Crystals that contain copper: calculated band gaps

Calculated values of the band gaps are presented for 8 crystals that contain copper. The calculations were carried out with Elk 10.4.9 at the WC level. The crystal structures had previously been relaxed with HSE06. The column for mean atomic mass is taken from the formula and is not a result of the calculations.

```
crystal	band gap (eV)	mean atomic mass (u)
CuInS2 (I-42d)	0.00	60.62
CdCu2SiTe4 (Ama2)	0.22	97.25
CdCu2SiTe4 (I-42m)	0.33	97.25
GaInCu2S4 (I-4)	0.35	54.98
GaCuS2 (I-42d)	0.73	49.35
Al2CuAuS4 (I-4)	1.14	55.34
AlCuS2 (I-42d)	1.65	38.66
CuScO2 (R-3m)	2.22	35.12
```

Of the crystals considered, CuScO2 has the largest band gap, at 2.22 eV, whereas CuInS2 has the smallest, at 0.00 eV. The mean atomic mass and the band gap broadly move in opposite directions: where the former is higher, the latter is usually smaller. One exception is CdCu2SiTe4 (I-42m) relative to CuInS2. The mean atomic mass is 97.25 u for CdCu2SiTe4 (I-42m) and 60.62 u for CuInS2, but the band gap of CdCu2SiTe4 (I-42m), 0.33 eV, is larger than the 0.00 eV of CuInS2. As is typical of WC, the calculated band gaps are expected to lie below experimental values.